Calculations with r2SCAN in VASP 6.6.1 give the minimum direct gap and effective hole mass of 18 crystals of space group C2/c. The table collects the results.

| crystal | minimum direct gap (eV) | hole mass (mₑ) |
|---|---|---|
| YGa2N3 | 2.13 | 0.483 |
| KFeSe2 | 1.22 | 1.047 |
| NaSbO2 | 1.76 | 0.942 |
| YTaO4 | 4.75 | 1.851 |
| Ge2SnO6 | 3.14 | 2.858 |
| LaNbS4 | 0.85 | 0.501 |
| NaCdBO3 | 2.70 | 1.604 |
| CaMgSi2O6 | 5.93 | 2.166 |
| KSbS2 | 1.89 | 0.884 |
| K2As4S7 | 2.16 | 1.572 |
| LuYSi2O7 | 5.35 | 2.562 |
| NaMgGaO3 | 3.04 | 2.311 |
| NaAlSi2O6 | 6.36 | 2.613 |
| Sr3Si2As4 | 1.23 | 0.401 |
| YTaS4 | 1.01 | 0.433 |
| MgTi2ZnO6 | 4.08 | 3.536 |
| VAg3O4 | 1.45 | 1.245 |
| AgSbS2 | 1.75 | 1.123 |

- Among these crystals, the minimum direct gap of NaAlSi2O6 is largest, namely 6.36 eV. That of LaNbS4 is smallest, namely 0.85 eV.
- The minimum direct gap and the effective hole mass tend to rise together. Where the minimum direct gap is larger, the effective hole mass is mostly larger too.
- YGa2N3 is an exception. Its minimum direct gap is larger than that of KFeSe2 (2.13 eV against 1.22 eV). Yet its effective hole mass, 0.483 mₑ, is smaller than that of KFeSe2, 1.047 mₑ.
- The 4 crystals that contain silicon have a mean minimum direct gap of 4.72 eV. For the others, the mean is 2.28 eV.